# Computed values of effective electron mass and minimum direct gap for crystals that contain magnesium

Using PW91 in GPAW, the effective electron mass and minimum direct gap were calculated for 8 crystals that contain magnesium, and these values make up the table below.

| crystal | electron mass (mₑ) | minimum direct gap (eV) |
|---|---|---|
| BaMgS2 (R-3m) | 0.454 | 2.578 |
| MgO (wurtzite) | 0.346 | 3.465 |
| MgSe (rock salt) | 0.290 | 2.435 |
| Mg4TeSeS2 (P3m1) | 0.234 | 1.434 |
| MgSe (wurtzite) | 0.195 | 2.570 |
| MgTe (wurtzite) | 0.174 | 2.401 |
| MgCdSeS (R3m) | 0.162 | 1.587 |
| MgSnN2 (I-42d) | 0.132 | 1.015 |

The effective electron mass ranges from 0.132 mₑ for MgSnN2, which has the smallest effective electron mass, up to 0.454 mₑ for BaMgS2, which has the largest effective electron mass. There is a tendency in the table for a larger effective electron mass to go together with a larger minimum direct gap, even if not every crystal fits it. One exception can be seen when comparing Mg4TeSeS2 with MgTe. Although Mg4TeSeS2 has the larger effective electron mass (0.234 mₑ against 0.174 mₑ), its minimum direct gap of 1.434 eV is smaller than that of MgTe, which is 2.401 eV.